In the table below are the density, lattice parameter a and effective electron mass of 7 crystals of space group Fd-3m that contain oxygen. These values were not taken from elsewhere but calculated by us with PBE in the unnamed plane-wave code.

| crystal | density (g/cm³) | a (Å) | electron mass (mₑ) |
|---|---|---|---|
| La2Hf2O7 | 7.807 | 10.831 | 2.42 |
| TaAgO3 | 7.669 | 10.528 | 0.41 |
| In2Ge2O7 | 6.720 | 9.874 | 0.17 |
| La2Zr2O7 | 5.939 | 10.858 | 1.08 |
| La2Si2O7 | 5.803 | 10.069 | 0.34 |
| AgNbO3 | 5.681 | 10.518 | 0.43 |
| VAgO3 | 5.544 | 9.970 | 0.53 |

There is a general tendency for the effective electron mass to be larger where the lattice parameter a is larger, even if not every crystal follows it. Against this trend, TaAgO3 combines a larger lattice parameter a than VAgO3 (10.528 Å versus 9.970 Å) with an effective electron mass that is smaller (0.41 mₑ versus 0.53 mₑ).

The volumes from PBE are, as a rule, slightly larger than measured, leading to densities that are slightly too low.